Values of density, lattice parameter c and volume per atom obtained for crystals of space group C222

For 7 crystals of space group C222, the density, lattice parameter c and volume per atom were calculated with SCAN+rVV10 using VASP 6.6.1, and the results are given in the following table.

```
crystal	density (g/cm³)	c (Å)	volume per atom (Å³)
Sr2TiTaNi2As4	6.8	5.5757	20.059
TiTa3Si8	8.0	4.7573	14.167
Ti2TaSi6	5.9	6.5383	14.028
Ti3TaSi8	5.4	4.7881	14.004
Ti2WSi6	6.1	6.4654	13.598
TiSn3O8	5.6	5.5458	13.057
Ti3SnO8	4.5	5.3934	11.992
```

No crystal in the table exceeded Ti2TaSi6 in lattice parameter c (6.5383 Å), and none fell below TiTa3Si8 (4.7573 Å). Knowing the density of a crystal in this table gave little indication of its lattice parameter c.